Crystals of space group C2/m: calculated density of states near the Fermi level and density

We calculated the density of states near the Fermi level and density of 18 crystals of space group C2/m with PW91, using SIESTA, and the results are collected in the table. The column for mean atomic mass is determined by the formula alone, not by the calculations.

| crystal | mean atomic mass (u) | DOS within 0.2 eV of the Fermi level (states/eV per atom) | density (g/cm³) |
|---|---|---|---|
| Cu2AgIr | 107 | 0.7 | 12.402 |
| Na | 23 | 0.5 | 1.044 |
| Al2CuRh | 55 | 0.4 | 6.506 |
| AgPt2Ir | 173 | 1.4 | 18.148 |
| Al2PtRh | 88 | 0.6 | 9.828 |
| Zr4ZnPt | 104 | 0.7 | 8.566 |
| AlRuSb2O6 | 47 | 0.4 | 6.409 |
| AgIrRu2 | 126 | 1.4 | 13.962 |
| Cd2Au3 | 163 | 0.3 | 14.236 |
| Al2NiRh | 54 | 0.6 | 6.600 |
| Ta2I | 163 | 0.9 | 12.378 |
| IrTe2 | 149 | 0.2 | 9.911 |
| Ta2Br | 147 | 0.8 | 12.442 |
| CuAu3Sn4 | 141 | 0.4 | 10.189 |
| Ta2Cl | 132 | 0.7 | 12.062 |
| Ni2Cu5 | 62 | 0.6 | 8.973 |
| Cr3S4 | 41 | 0.3 | 3.907 |
| Cu3AuSn4 | 108 | 0.3 | 8.771 |

There is a tendency here: where the density is higher, the mean atomic mass is mostly higher as well. One exception is Cu2AgIr compared with IrTe2. Although the density of Cu2AgIr is higher, at 12.402 g/cm³ against 9.911 g/cm³, its mean atomic mass of 107 u is lower than the 149 u of IrTe2. One might expect IrTe2 to be denser than Cu2AgIr, given its heavier atoms. They occupy more space, however (24.99 Å³ per atom compared with 14.30 Å³), and because density is mean atomic mass over volume per atom, that is enough to make IrTe2 the less dense crystal.